### Calculated ionisation energy and band gap of films with (110) faces

Here we compare 10 films with (110) faces. For each, the table gives the ionisation energy and band gap. These were calculated with PBEsol, using Quantum ESPRESSO. Before these calculations, all structures had been relaxed with PBE.

| crystal | crystal structure | film | ionisation energy (eV) | band gap (eV) |
|---|---|---|---|---|
| SiGeO4(110) | C222_1 | 15.2 Å | 8.26 | 4.07 |
| LaOF(110) | half-Heusler | 10.2 Å | 4.79 | 3.72 |
| MgO(110) | zinc blende | 8.2 Å | 5.49 | 2.74 |
| CsH(110) | CsCl type | 8.2 Å | 2.84 | 2.12 |
| MgZnO2(110) | P4/mmm | 10.7 Å | 4.70 | 1.19 |
| AlP(110) | zinc blende | 17.5 Å | 5.70 | 1.08 |
| PbSe(110) | rock salt | 13.1 Å | 4.76 | 0.90 |
| GaP(110) | zinc blende | 5.8 Å | 5.44 | 0.44 |
| BP(110) | – | 10 Å, P at the surface | 5.59 | 0.42 |
| In3SbP2(110) | – | 13 Å, Sb at the surface | 4.33 | 0.34 |

For these crystals, the ionisation energy and the band gap appear unrelated. The ionisation energy of MgO(110) is 5.49 eV, and that of GaP(110) is 5.44 eV. These are close. The band gap is not: 2.74 eV for MgO(110), 0.44 eV for GaP(110). The ionisation energy is highest for SiGeO4(110) (8.26 eV). It is lowest for CsH(110) (2.84 eV).